Densities of states near the Fermi level of crystals of space group Amm2

The densities of states near the Fermi level given below for 20 crystals of space group Amm2 come from calculations with LDA in SIESTA. Each structure was first relaxed with PBEsol, and these calculations started from the result. The mean atomic mass listed in the table is taken from the formula rather than from the calculations.

| crystal | mean atomic mass (u) | DOS within 0.2 eV of the Fermi level (states/eV per atom) |
|---|---|---|
| WMo | 140 | 0.543 |
| Cu3Au3Sn2 | 127 | 0.261 |
| Sr3Ca3ZnAu2Hg | 104 | 0.555 |
| Pd4Pt2Si3 | 100 | 0.189 |
| Cu3Ag3Sn2 | 94 | 0.263 |
| HfTiGe2 | 93 | 0.438 |
| Al3Cd5 | 80 | 0.365 |
| Ni2Pd3PtSi3 | 80 | 0.217 |
| NiPd5Si3 | 75 | 0.224 |
| InSb3Se2O4 | 70 | 0.090 |
| Ni2Pd4Si3 | 70 | 0.227 |
| Ti3Mn3InP | 57 | 0.795 |
| HfTiSi4 | 56 | 0.231 |
| InAs3Se2O4 | 56 | 0.099 |
| Mn3Ni2AgP3 | 54 | 0.633 |
| Co5NiSi3 | 49 | 1.111 |
| Sc3InSe2O4 | 47 | 0.082 |
| ZrTiSi4 | 42 | 0.231 |
| TiAl4Ni | 36 | 0.543 |
| Al5Cu | 33 | 0.403 |

At one end of the range sits Co5NiSi3, whose density of states near the Fermi level is 1.111 states/eV per atom, and at the other end sits Sc3InSe2O4, with 0.082 states/eV per atom. The mean atomic mass does not follow the density of states near the Fermi level in any evident way here. The mean density of states near the Fermi level is 0.090 states/eV per atom among the 3 crystals that contain selenium and 0.425 states/eV per atom among those that do not.

Calculations of this kind do not show whether all of these crystals can be made, and some of them exist only on paper.